Here you will find calculated values of the volume per atom and density for 16 crystals that contain germanium. The calculations were done with PBEsol+D3 in GPAW. Unlike the other columns, the mean atomic mass was not calculated but taken from the formula of each crystal. Whether each of these crystals can be made is not something these calculations can show. Some exist only on paper.

| crystal | mean atomic mass (u) | volume per atom (Å³) | density (g/cm³) |
|---|---|---|---|
| Ca3GeO (Pm-3m) | 41.8 | 20.06 | 3.5 |
| CaLi2GeO4 (I-42m) | 23.8 | 10.73 | 3.7 |
| Ca6GeSnO2 (Fm-3m) | 46.4 | 20.73 | 3.7 |
| Si2GeC (Pmm2) | 35.2 | 15.36 | 3.8 |
| SiGeC6 (P-4m2) | 21.6 | 8.21 | 4.4 |
| Si3Ge2SnC2 (P3m1) | 46.5 | 16.74 | 4.6 |
| GeSeS (P3m1) | 61.2 | 20.10 | 5.1 |
| SiGe5Sn2 (P3m1) | 78.6 | 25.07 | 5.2 |
| GeC3 (P-4m2) | 27.2 | 8.51 | 5.3 |
| Si3Ge2PbC2 (P3m1) | 57.6 | 17.36 | 5.5 |
| Zn2GeSnAs4 (I-4) | 77.7 | 23.10 | 5.6 |
| GeC (zinc blende) | 42.3 | 11.92 | 5.9 |
| GeSn2C (Pmm2) | 80.5 | 20.76 | 6.4 |
| ZnGeN2 (R-3m) | 41.5 | 9.33 | 7.4 |
| CdGeO3 (R-3c) | 46.6 | 10.32 | 7.5 |
| PbGeO3 (cubic perovskite) | 65.6 | 11.26 | 9.7 |

Looking at the mean atomic mass and the volume per atom side by side, the two tend to rise together. Compare PbGeO3 with Ca3GeO. Although PbGeO3 has the higher mean atomic mass (65.6 u, against 41.8 u for Ca3GeO), its volume per atom of 11.26 Å³ is smaller than the 20.06 Å³ of Ca3GeO. The 5 crystals that contain tin have a mean volume per atom of 21.28 Å³, and the others one of 13.01 Å³.